**Computed minimum direct gap, density and lattice parameter a of crystals with the rock-salt structure**

This table holds calculated minimum direct gap, density and lattice parameter a for 9 crystals with the rock-salt structure. The calculations used revPBE and were run in Quantum ESPRESSO. I did not calculate the mean atomic mass. It comes directly from the chemical formula.

| crystal | minimum direct gap (eV) | density (g/cm³) | mean atomic mass (u) | a (Å) |
|---|---|---|---|---|
| SrTe | 2.60 | 4.6 | 107.6 | 6.79 |
| CaTe | 2.72 | 4.1 | 83.8 | 6.46 |
| SrSe | 2.88 | 4.3 | 83.3 | 6.36 |
| SrS | 3.14 | 3.5 | 59.8 | 6.11 |
| CaSe | 3.09 | 3.6 | 59.5 | 6.02 |
| CaS | 3.31 | 2.5 | 36.1 | 5.76 |
| CaO | 4.13 | 3.2 | 28.0 | 4.87 |
| GaN | 2.29 | 7.0 | 41.9 | 4.29 |
| AlN | 5.42 | 4.0 | 20.5 | 4.07 |

In this set, SrTe has the largest lattice parameter a and AlN the smallest lattice parameter a, with values of 6.79 Å and 4.07 Å. Crystals with a larger lattice parameter a mostly have a higher mean atomic mass as well. An exception to this is CaS. Its lattice parameter a (5.76 Å) is larger than that of GaN (4.29 Å), yet its mean atomic mass (36.1 u) is lower than the 41.9 u of GaN.